# Formation energy and band gap of crystals of space group Pm that contain nitrogen

For 8 crystals of space group Pm that contain nitrogen, the formation energy and band gap were calculated with PBEsol. The calculations were run in SIESTA 5.4.2, and the results are collected in the table below.

```
crystal        formation energy (eV/atom)  band gap (eV)
Sc4AlGaIn4N10                     -1.0943          1.679
Ti3Si3N8                          -1.4601          1.676
GeSn5N8                            0.0935          0.315
SiGeSnN4                          -0.4057          1.548
Hf3Si3N8                          -1.4770          2.160
AlGaAsN                           -0.4964          0.000
Na3LiScNbN4                       -0.8945          0.000
Zr3Si3N8                          -1.4109          1.859
```

- In the sequence Ti3Si3N8 1.676 eV, Zr3Si3N8 1.859 eV, Hf3Si3N8 2.160 eV, each replacement down the group raises the band gap.
- The band gap and the formation energy tend to move in opposite directions.
- SiGeSnN4 and Na3LiScNbN4 run against this tendency. SiGeSnN4 has the larger band gap (1.548 eV against 0.000 eV), yet its formation energy is higher (-0.4057 eV/atom against -0.8945 eV/atom).
- Among the 4 entries that contain silicon, the mean band gap is 1.811 eV. Among the other entries, it is 0.498 eV.